Calculated formation energy and band gap of crystals of space group I-4m2

The table below gives the formation energy and band gap of 10 crystals of space group I-4m2, all calculated with r2SCAN+rVV10 in the unnamed code.

```
crystal,formation energy (eV/atom),band gap (eV)
ZrHfSi2O8,-3.496,5.353
MgZn4O5,-1.898,1.518
MgZn4S5,-1.154,2.885
MgZn4Te5,-0.619,1.958
GeSb2S4,-0.228,0.000
GeSb2Te2S2,-0.019,0.000
GeSb2Te4,0.007,0.000
Si2Ge,0.013,0.686
GeSn2,0.040,0.000
Si2Pb3C,0.866,0.000
```

Of all the crystals here, Si2Pb3C has the highest formation energy (0.866 eV/atom) and ZrHfSi2O8 the lowest (-3.496 eV/atom). If you compare two crystals, the one with the larger band gap usually has the lower formation energy.

Si2Ge goes against this: its band gap is larger than that of GeSb2S4 (0.686 eV against 0.000 eV), yet its formation energy is higher (0.013 eV/atom against -0.228 eV/atom). The 5 crystals that contain germanium have a mean formation energy of -0.037 eV/atom, compared with -1.260 eV/atom for the rest.